**Computed density of states near the Fermi level and Fermi velocity of crystals that contain carbon**

This page collects the density of states near the Fermi level and Fermi velocity of 14 crystals that contain carbon, as calculated with rev-vdW-DF2 in CP2K 2026.2. The geometries used here come from an earlier relaxation with PBE. Unlike the other columns, the mean atomic mass comes straight from the formula rather than from the calculations.

| crystal | DOS within 0.2 eV of the Fermi level (states/eV per atom) | mean atomic mass (u) | mean Fermi velocity (×10⁵ m/s) |
|---|---|---|---|
| SiBC (P-6m2) | 0.208 | 17.0 | 12.78 |
| ZnBC (P-6m2) | 0.224 | 29.4 | 10.84 |
| ZrHfCN (R3m) | 0.241 | 73.9 | 8.41 |
| GaBC (P-6m2) | 0.262 | 30.8 | 7.49 |
| HfTaC2 (R-3m) | 0.280 | 95.9 | 7.47 |
| HfTiCN (R3m) | 0.309 | 63.1 | 6.36 |
| HfNbC2 (R-3m) | 0.324 | 73.9 | 6.27 |
| HfNbCN (P4/mmm) | 0.367 | 74.4 | 7.68 |
| ZrNbCN (P4/mmm) | 0.370 | 52.5 | 7.68 |
| TiNbCN (P4/mmm) | 0.391 | 41.7 | 7.05 |
| TaSiC2 (R3m) | 0.392 | 58.3 | 3.59 |
| TaNbC2 (P-6m2) | 0.446 | 74.5 | 5.96 |
| HfVCN (R3m) | 0.464 | 63.9 | 3.88 |
| NbMoCN (P4/mmm) | 0.650 | 53.7 | 5.14 |

Broadly speaking, crystals whose density of states near the Fermi level is higher mostly have a lower Fermi velocity. Comparing ZrNbCN and HfTiCN shows an exception. The density of states near the Fermi level is higher for ZrNbCN (0.370 states/eV per atom) than for HfTiCN (0.309 states/eV per atom). The Fermi velocity, however, is higher for ZrNbCN (7.68 ×10⁵ m/s) than for HfTiCN (6.36 ×10⁵ m/s).

Taking only the 3 crystals that contain boron, the mean Fermi velocity is 10.37 ×10⁵ m/s. For the others it is 6.32 ×10⁵ m/s. The Fermi velocity ranges from 3.59 ×10⁵ m/s for TaSiC2 up to 12.78 ×10⁵ m/s for SiBC.